Using the unnamed code and HSE06, I worked out the volume per atom and formation energy of 13 crystals that contain iridium. The results are gathered in the table. I include the mean atomic mass for reference. It depends only on the formula.

```
crystal                volume per atom (Å³)  formation energy (eV/atom)  mean atomic mass (u)
LiIr2Si (Heusler)                    11.872                      -0.849                104.87
TiCu4Ir (F-43m)                      12.606                      -0.132                 82.38
Ti2Co3PtIr2 (C2/m)                   12.920                      -0.344                106.51
V2Ir3Ru3 (R-3m)                      13.391                      -0.375                122.72
VIr3 (Cu3Au type)                    13.612                      -0.596                156.90
Pd2Ir7 (P-31m)                       14.120                       0.105                173.15
Zr3Mn3Ir3Si2Ge (Imm2)                14.431                      -0.362                 95.33
IrMo (Pmma)                          14.488                      -0.352                144.09
Al7Ir (Cmmm)                         15.137                      -0.268                 47.64
Nb2Al3Ir (P6_3/mmc)                  15.328                      -0.736                 76.50
Zr3Al3PdIr2 (P-62m)                  17.275                      -1.048                 93.94
In3Ir2 (P-3m1)                       19.325                      -0.245                145.78
SrIrGe3 (I4mm)                       20.169                      -0.578                 99.55
```

In this table I find no clear connection between the volume per atom and the mean atomic mass. Of all the crystals in the table, SrIrGe3 has the largest volume per atom, 20.169 Å³. The smallest volume per atom, 11.872 Å³, belongs to LiIr2Si.

Whether each of these crystals can be made is not something these calculations reveal, and some of them are known only on paper.